### Formation energy and mean nearest-neighbour distance of crystals of space group Pmmm: calculated values

Calculations with PBE in VASP 6.6.1 were made for 9 crystals of space group Pmmm, and the formation energy and mean nearest-neighbour distance obtained from them are listed below.

\begin{tabular}{lrr}
\hline
crystal & formation energy (eV/atom) & mean nearest-neighbour distance (Å) \\
\hline
Sn2Pb2TeSe3 & -0.45 & 3.082 \\
ZrTaSiGe & -0.34 & 2.672 \\
TiTaAlCo & -0.23 & 2.689 \\
Fe3Ni7Pt2 & -0.13 & 2.539 \\
Ta3Ge5 & -0.01 & 2.642 \\
MgAlCuAs2 & 0.01 & 2.576 \\
Cd3SbN & 0.36 & 2.474 \\
Cd3SeC & 0.46 & 2.407 \\
Cu3Ag3AsN & 0.57 & 2.149 \\
\hline
\end{tabular}

Where the formation energy was higher, the mean nearest-neighbour distance was mostly smaller. This did not hold for TiTaAlCo and ZrTaSiGe. The formation energy of TiTaAlCo was higher (-0.23 eV/atom against -0.34 eV/atom), while its mean nearest-neighbour distance was larger (2.689 Å against 2.672 Å).